On the lattice parameter a and formation energy of crystals with the Heusler structure

The table lists lattice parameter a and formation energy for 13 crystals with the Heusler structure, calculated with PET-OMat-S in UPET 0.3.1.

```
crystal	a (Å)	formation energy (eV/atom)
Sr2NdIn	8.4511	0.019
MnNi2Si	5.6819	-0.377
AlNi2Ag	5.9396	-0.190
NiPt2Ru	6.1356	0.221
Mn2CoRh	5.9033	-0.101
LuInCu2	6.5357	-0.321
Eu2HgBi	7.9819	-0.721
FeRh2Sn	6.2622	-0.238
Mn2FeSn	6.1517	0.095
LuInAg2	6.9057	-0.326
MnAlNi2	5.7756	-0.421
LuInAu2	6.8989	-0.682
TiNbRu2	6.2671	-0.447
```

No clear link between the formation energy and the lattice parameter a appears here. With 0.221 eV/atom, NiPt2Ru tops the table in formation energy. At the bottom is Eu2HgBi, with -0.721 eV/atom. The formation energy drops steadily down the group (LuInCu2 -0.321 eV/atom, LuInAg2 -0.326 eV/atom, LuInAu2 -0.682 eV/atom).